In the following table I have gathered the maximum gap near the Fermi level and maximum atomic spin moment of 12 point defects in crystals that contain indium, which were obtained from LDA calculations carried out in CP2K 2026.2. The geometries were not relaxed as part of these calculations, but had been relaxed beforehand with r2SCAN.

```
crystal      crystal structure                                      defect  max. gap near the Fermi level (eV)  max. spin moment of an atom (μB)
Sc3InO6                     Cm                                    11.1% Zn                               3.255                             0.217
ScGa2InO6                   R3  Ga vacancy (site 2 of 2), cell of 39 atoms                               2.529                             0.554
Al5InN6                     R3  Al vacancy (site 1 of 3), cell of 23 atoms                               2.005                             0.765
ScAl2InS6                   R3                  Hg-doped, cell of 40 atoms                               1.700                             0.159
Sc2GaInO6                   R3                  Pb-doped, cell of 40 atoms                               1.489                             0.394
Al3Ga2InN6                  Cm  Al vacancy (site 1 of 3), cell of 35 atoms                               1.467                             0.709
Al3InN4                     Pm                                     6.25% C                               1.421                             0.518
Al2GaInN4                P-42m                In vacancy, cell of 31 atoms                               1.247                             0.685
Al5In2As4P3                R3m                  Sn-doped, cell of 42 atoms                               0.904                             0.313
Ga2InP3                  I-4m2                In vacancy, cell of 29 atoms                               0.748                             0.164
AlGa2In3N6                  Cm  Ga vacancy (site 2 of 2), cell of 35 atoms                               0.385                             0.693
AlIn2N3                     Cm  In vacancy (site 2 of 4), cell of 35 atoms                               0.273                             0.727
```

Knowing the maximum atomic spin moment of a crystal in this table does not give a clear indication of its maximum gap near the Fermi level.